**Calculated density of states near the Fermi level and electron–phonon coupling constant of crystals that contain nitrogen**

The table lists the density of states near the Fermi level and electron–phonon coupling constant of 11 crystals that contain nitrogen, calculated with PBEsol in the unnamed code.

| crystal | structure | DOS within 0.2 eV of the Fermi level (states/eV per atom) | electron–phonon coupling λ |
|---|---|---|---|
| ZrHfTi2N2 | Amm2 | 0.49 | 0.39 |
| ZrNb2VN4 | P3m1 | 0.27 | 0.20 |
| Ti2SiN | P6_3/mmc | 0.36 | 0.27 |
| Ti3C2N | P-3m1 | 0.23 | 0.32 |
| HfTa2NbN4 | Pmm2 | 0.40 | 0.28 |
| TaWN2 | Imm2 | 0.34 | 0.61 |
| HfTaVN3 | P-6 | 0.34 | 0.42 |
| ZrTi3N4 | P4/mmm | 0.41 | 0.82 |
| Zr2CN | P-6m2 | 0.23 | 0.39 |
| TiW2N3 | P-6m2 | 0.36 | 0.60 |
| Zr4CN3 | P4/mmm | 0.31 | 0.61 |

For ZrTi3N4 the electron–phonon coupling constant is 0.82, the largest electron–phonon coupling constant listed. For ZrNb2VN4 it is 0.20, the smallest electron–phonon coupling constant listed. The electron–phonon coupling constant and the density of states near the Fermi level show no consistent connection here.

These calculations do not show whether all of these crystals can be made. Some exist only on paper.